Calculated gap between filled and empty levels and maximum shift of a host atom for 11 point defects in crystals that contain tin. Method: PBE+D3(BJ). Code: CP2K.

```
crystal    crystal structure                                                                defect  gap between filled and empty levels (eV)  max. shift of a host atom (Å)
Si2GeSnO8               Cmmm                   O vacancy (next to 1 Ge and 2 Si), cell of 23 atoms                                      2.69                            0.8
Sn3SeS5                 P3m1                             S vacancy (site 1 of 5), cell of 35 atoms                                      0.52                            0.7
Sn2Se3S                 P3m1                            Se vacancy (site 2 of 3), cell of 23 atoms                                      0.04                            0.6
Sn4Se3S5                  Cm                            Se vacancy (site 2 of 2), cell of 23 atoms                                      0.00                            0.6
SrSnO3      cubic perovskite                                     Li interstitial, cell of 41 atoms                                      0.00                            0.4
GeSn2Se6                C2/m                  Se vacancy (next to 1 Ge and 2 Sn), cell of 26 atoms                                      0.00                            0.3
Si3SnC4                P-43m                                          Si vacancy, cell of 31 atoms                                      0.15                            0.3
Si5SnC6                 P3m1                                   Si-on-Sn antisite, cell of 48 atoms                                      1.28                            0.2
SnSeS                     C2                                     Sn interstitial, cell of 25 atoms                                      0.00                            0.2
RbKSn2O3                R-3m  Rb vacancy, +1% biaxial strain in the (0001) plane, cell of 27 atoms                                      0.00                            0.1
GeSnO4                  Cmmm                                   Sn-on-Ge antisite, cell of 24 atoms                                      0.82                            0.1
```

In this table, maximum shift of a host atom does not track gap between filled and empty levels in any visible way. Of these crystals, 3 contain silicon. Their gaps between filled and empty levels average 1.37 eV, against 0.17 eV for the others.